### Table of volume per atom and density for elemental crystals

The values below are volume per atom and density of 7 elemental crystals, computed with vdW-DF-cx as implemented in Quantum ESPRESSO.

```
crystal       volume per atom (Å³)  density (g/cm³)
Ge (diamond)                22.681             5.32
Ca (fcc)                    40.739             1.63
Ru (hcp)                    13.396            12.53
Pt (hcp)                    15.158            21.37
Nb (bcc)                    17.537             8.80
Tc (hcp)                    14.037            11.58
Al (bcc)                    16.970             2.64
```

In this table, the volume per atom tends to fall as the density rises. Compare Ge and Al: the density is 5.32 g/cm³ for Ge and 2.64 g/cm³ for Al, yet the volume per atom of Ge, 22.681 Å³, is larger than that of Al, 16.970 Å³. Although Ge has more volume per atom than Al, its density is higher. Its mean atomic mass of 72.6 u, compared with 27.0 u for Al, accounts for this, as density equals mean atomic mass over volume per atom. The volume per atom ranges from 13.396 Å³ for Ru to 40.739 Å³ for Ca. For the 3 crystals that have the hcp structure, the mean volume per atom comes to 14.197 Å³. The remaining crystals average 24.482 Å³.